## Computed maximum shift of a host atom and defect formation energy for a set of point defects in crystals that contain aluminium

The following table summarises calculated maximum shift of a host atom and defect formation energy for 10 point defects in crystals that contain aluminium, obtained with PBEsol in Quantum ESPRESSO.

```
crystal     crystal structure                                                                        defect  max. shift of a host atom (Å)  defect formation energy (eV)
AlCuRu           half-Heusler                                                  Ru vacancy, cell of 23 atoms                          0.791                        −0.719
Zn2Al3GaO8               R-3m                           O vacancy (next to 3 Al and 1 Zn), cell of 27 atoms                          0.398                         5.945
Al3InN4                  P3m1                                    Al vacancy (site 5 of 6), cell of 47 atoms                          0.317                         9.136
AlB4P2N3                   Cm                              Al-on-P antisite (4-fold site), cell of 30 atoms                          0.193                         1.276
Al4SbAs2P                  Pm                                             Li interstitial, cell of 33 atoms                          0.153                         0.134
Ti4Nb3Al9              P4/mmm                   Ti-on-Al antisite (next to 8 Al and 4 Ti), cell of 32 atoms                          0.105                        −0.760
TiNbAlC                 P-3m1                                                  Ti vacancy, cell of 31 atoms                          0.079                         6.041
ScAlInN3                 P3m1                                           In-on-Sc antisite, cell of 24 atoms                          0.052                         4.736
AlRu                     R-3m  Ru-on-Al antisite, −1.5% biaxial strain in the (111) plane, cell of 32 atoms                          0.025                         1.185
Ti3Al                P6_3/mmc                                                  Al vacancy, cell of 23 atoms                          0.023                         3.913
```

At 9.136 eV, the defect formation energy of the Al vacancy in Al3InN4 is highest among these crystals, and at −0.760 eV, that of the Ti-on-Al antisite in Ti4Nb3Al9 is lowest. Within this set, the maximum shift of a host atom of a crystal gives little indication of its defect formation energy. Defect energies are stated for neutral defects, with atoms exchanged with the pure elements.